### Computed band gaps of selected crystals that contain gallium

Using Quantum ESPRESSO 7.5 at the PBE level, we calculated the band gaps of 12 crystals that contain gallium. The values are listed below. Unlike the other columns, the mean atomic mass was not calculated. It is fixed by the formula of each crystal.

\begin{tabular}{lrrr}
\hline
crystal & structure & mean atomic mass (u) & band gap (eV) \\
\hline
GaPO4 & I-4 & 27.4 & 4.69 \\
YAl2GaO6 & R3 & 30.9 & 4.15 \\
ScGaCu2O4 & P312 & 38.2 & 1.47 \\
AlGa3P4 & Cm & 45.0 & 1.39 \\
Al2Ga2AsP3 & R3m & 45.2 & 1.31 \\
AlGa3InP5 & R3m & 50.6 & 1.13 \\
Y5GaN6 & Cm & 49.9 & 1.03 \\
Al3GaAs2N2 & Cmm2 & 41.1 & 0.00 \\
Al2Ga2AsN3 & Cm & 38.8 & 0.00 \\
LiGaTeO & P3m1 & 55.1 & 0.00 \\
Sr2Ti2GaIr4 & C2/m & 123.3 & 0.00 \\
AlGa4Sb5 & Imm2 & 91.5 & 0.00 \\
\hline
\end{tabular}

The mean band gap is 2.58 eV among the 4 crystals that contain oxygen and 0.61 eV among the remainder. Crystals with a larger band gap tend to have a lower mean atomic mass, although the trend is not perfect. The trend does not hold everywhere. Compare AlGa3InP5 and Al3GaAs2N2, with a band gap of 1.13 eV and 0.00 eV respectively. Although AlGa3InP5 has the larger band gap, its mean atomic mass of 50.6 u is higher than the 41.1 u found for Al3GaAs2N2.